**Mean nearest-neighbour distance, bulk modulus and Young's modulus of selected crystals of four elements**

For 9 crystals of four elements I calculated mean nearest-neighbour distance, bulk modulus and Young's modulus with PET-OMat-S. The runs were done in UPET 0.3.1, and the results are in the table.

```json
[
  {"crystal": "MgCdCo4O8", "structure": "F-43m", "mean nearest-neighbour distance (Å)": 1.9497, "bulk modulus (GPa)": 184.94, "Young's modulus (GPa)": 157},
  {"crystal": "YScAlN3", "structure": "C2/c", "mean nearest-neighbour distance (Å)": 2.1458, "bulk modulus (GPa)": 180.43, "Young's modulus (GPa)": 254},
  {"crystal": "Si5GeSnC", "structure": "Amm2", "mean nearest-neighbour distance (Å)": 2.2141, "bulk modulus (GPa)": 77.78, "Young's modulus (GPa)": 76},
  {"crystal": "VCo8Si2Ge", "structure": "Pm", "mean nearest-neighbour distance (Å)": 2.3420, "bulk modulus (GPa)": 207.90, "Young's modulus (GPa)": 250},
  {"crystal": "MnCrNi2As2", "structure": "Pm", "mean nearest-neighbour distance (Å)": 2.3818, "bulk modulus (GPa)": 110.60, "Young's modulus (GPa)": 69},
  {"crystal": "NiPt3Si3Ge", "structure": "Pm", "mean nearest-neighbour distance (Å)": 2.3967, "bulk modulus (GPa)": 159.01, "Young's modulus (GPa)": 158},
  {"crystal": "AlGa2Sb2P", "structure": "Imm2", "mean nearest-neighbour distance (Å)": 2.5577, "bulk modulus (GPa)": 53.24, "Young's modulus (GPa)": 81},
  {"crystal": "Al4AgAu2Pt", "structure": "P2_1", "mean nearest-neighbour distance (Å)": 2.5764, "bulk modulus (GPa)": 104.94, "Young's modulus (GPa)": 95},
  {"crystal": "K4BeAsP", "structure": "R3m", "mean nearest-neighbour distance (Å)": 2.7859, "bulk modulus (GPa)": 16.39, "Young's modulus (GPa)": 21}
]
```

Young's modulus tends to follow bulk modulus: the entries with a higher bulk modulus mostly show a higher Young's modulus. Compare MnCrNi2As2 with AlGa2Sb2P: bulk modulus 110.60 GPa against 53.24 GPa, so MnCrNi2As2 has the higher bulk modulus. Its Young's modulus, 69 GPa, is still lower than the 81 GPa of AlGa2Sb2P. The Young's modulus of YScAlN3 is the highest in the set (254 GPa), and that of K4BeAsP is the lowest (21 GPa).